For 9 films that contain nitrogen, the table gives the mean nearest-neighbour distance, electron affinity and minimum direct gap as calculated with PBE in VASP.

| crystal | crystal structure | film | mean nearest-neighbour distance (Å) | electron affinity (eV) | minimum direct gap (eV) |
|---|---|---|---|---|---|
| AlBN2(010) | Cm | 4.1 Å | 1.5706 | 3.6 | 1.435 |
| Al2BN3(100) | Cmc2_1 | 4.5 Å | 1.6896 | 2.8 | 1.730 |
| Si2GeN4(001) | P2_1/m | 13.6 Å | 1.7347 | 4.3 | 1.581 |
| LiSi2N3(110) | Cmc2_1 | 13.8 Å | 1.7586 | 1.8 | 3.846 |
| ZnSiN2(11-20) | R3m | 7.7 Å | 1.7711 | 4.3 | 1.194 |
| Al4InN5(10-10) | – | 14 Å, In at the surface | 1.9062 | 3.9 | 0.708 |
| LiZnN(110) | half-Heusler | 7.0 Å | 1.9968 | 2.4 | 0.491 |
| Sc2AlN3(001) | Immm | 9.2 Å | 2.0615 | 2.4 | 0.942 |
| Ga2In2AsPN2(11-20) | – | 8 Å, P at the surface | 2.0849 | 4.6 | 0.609 |

On the whole, the crystals with the larger minimum direct gap have the smaller mean nearest-neighbour distance. Compare LiSi2N3(110) and AlBN2(010). The minimum direct gap of LiSi2N3(110) is larger, 3.846 eV against 1.435 eV, but its mean nearest-neighbour distance is larger: 1.7586 Å against 1.5706 Å. The mean minimum direct gap comes to 2.207 eV for the 3 crystals that contain silicon, against 0.986 eV for the rest. We find the largest minimum direct gap for LiSi2N3(110), at 3.846 eV, and the smallest minimum direct gap for LiZnN(110), at 0.491 eV.